Maximum shift of a host atom, defect formation energy and outward shift of the neighbours computed for point defects in crystals that contain tellurium

Below are calculated values of the maximum shift of a host atom, defect formation energy and outward shift of the neighbours for 10 point defects in crystals that contain tellurium, obtained with PET-MAD-S 1.6 in UPET.

\begin{tabular}{lrrrrr}
\hline
crystal & crystal structure & defect & max. shift of a host atom (Å) & defect formation energy (eV) & mean outward shift of neighbours (Å) \\
\hline
PbTe & rock salt & Te vacancy, cell of 31 atoms & 0.640 & 2.256 & -0.183 \\
Sb4Te5Se & Cm & Sb vacancy (site 2 of 4), cell of 29 atoms & 0.264 & 1.230 & 0.057 \\
MgZnTe2 & P3m1 & Zn vacancy, cell of 35 atoms & 0.229 & 2.440 & -0.087 \\
ZrSnTe & P4/nmm & Sn vacancy, cell of 23 atoms & 0.205 & 0.968 & -0.058 \\
ZnHg2Te3 & C2 & Hg-on-Zn antisite, −2\% biaxial strain in the (100) plane, cell of 24 atoms & 0.201 & 0.609 & 0.132 \\
BiSbTe2Se & – & Bi vacancy, sheet, cell of 34 atoms & 0.195 & 2.151 & -0.023 \\
Zn2HgTe2Se & P3m1 & Zn-on-Hg antisite, cell of 24 atoms & 0.189 & -1.090 & -0.159 \\
InSbTe3 & P-1 & Sb-on-Te antisite (next to 3 In, 2 Sb and 1 Te), cell of 30 atoms & 0.162 & 0.434 & -0.083 \\
Hg4TeSeS2 & P-4m2 & Se-on-Te antisite, cell of 32 atoms & 0.124 & -0.177 & -0.118 \\
SnTe & rock salt & Te-on-Sn antisite, cell of 32 atoms & 0.064 & 1.758 & 0.064 \\
\hline
\end{tabular}

Within this table, the outward shift of the neighbours and the maximum shift of a host atom show no clear relation to each other. The Hg-on-Zn antisite in ZnHg2Te3 stands out with the largest outward shift of the neighbours, 0.132 Å, whereas the smallest value, −0.183 Å, is found for the Te vacancy in PbTe.